The ionisation energy, band gap and electron affinity of films that contain germanium compared

The ionisation energy, band gap and electron affinity of 8 films that contain germanium were calculated with PBE+D3(BJ) in CP2K, and the results are collected in the following table. The calculations were done on structures relaxed beforehand with a separate method, PBEsol.

```
crystal,crystal structure,film,ionisation energy (eV),band gap (eV),electron affinity (eV)
Ge5Sn(010),Imm2,"12.4 Å, H-capped",4.176,0.26,3.913
SiGe3Sn2(010),Cm,"8.4 Å, H-capped",4.639,1.11,3.525
Ge2Sn(100),C2/m,"6.3 Å, H-capped",4.724,0.84,3.880
GeO2(100),rutile,11.1 Å,8.310,2.06,6.248
Ge2SnO6(001),C2/c,5.3 Å,6.973,1.25,5.725
Si2GeC(100),Pmn2_1,6.6 Å,4.828,0.53,4.299
Ge3Sn(10-10),P-3m1,"3.6 Å, H-capped",4.826,1.13,3.691
SiGeO4(001),P2_1/c,9.4 Å,7.204,2.52,4.684
```

As a rule, though not without exceptions, a higher ionisation energy goes together with a larger band gap in this table. One exception is Si2GeC(100) compared with SiGe3Sn2(010). Its ionisation energy of 4.828 eV exceeds the 4.639 eV of SiGe3Sn2(010), while its band gap of 0.53 eV is smaller than the 1.11 eV of SiGe3Sn2(010).